The mean nearest-neighbour distances of 13 crystals that contain oxygen were calculated with LAMMPS at the rigid-ion Morse level and are collected in the table. The mean atomic mass column is derived from the formula and is not a result of the runs.

```
crystal                 mean nearest-neighbour distance (Å)  mean atomic mass (u)
TiO2 (P3_221)                                          1.78                 26.62
SiSn3O8 (P-4m2)                                        1.79                 42.68
BaCa2Ti3O9 (Cmmm)                                      2.09                 33.67
MgZn3Sn2O8 (R-3m)                                      1.97                 41.85
Ba2SrCaZr4O12 (I4/mmm)                                 2.25                 47.96
Mg3Zn5O8 (Cm)                                          1.95                 32.99
Mg4SiGeO8 (P3m1)                                       1.78                 23.28
ZrSiO4 (P2)                                            1.71                 30.55
SrSnO3 (R-3c)                                          2.17                 50.87
GeO2 (C2/m)                                            1.86                 34.88
ZnSnO3 (Pnma)                                          2.02                 46.42
Si3SnO8 (Fmm2)                                         1.63                 27.58
MgSnO3 (Cmcm)                                          2.05                 38.20
```

On the whole, the mean atomic mass is higher where the mean nearest-neighbour distance is larger. The tendency does not hold for BaCa2Ti3O9 against SiSn3O8: the mean nearest-neighbour distance is larger for BaCa2Ti3O9 (2.09 Å against 1.79 Å), whereas its mean atomic mass is lower (33.67 u against 42.68 u). For TiO2 and SiSn3O8 the mean nearest-neighbour distance is almost equal (1.78 Å, 1.79 Å), whereas the mean atomic mass is 26.62 u for one and 42.68 u for the other. Of these crystals, Ba2SrCaZr4O12 has the largest mean nearest-neighbour distance, at 2.25 Å, whilst Si3SnO8 has the smallest mean nearest-neighbour distance, at 1.63 Å.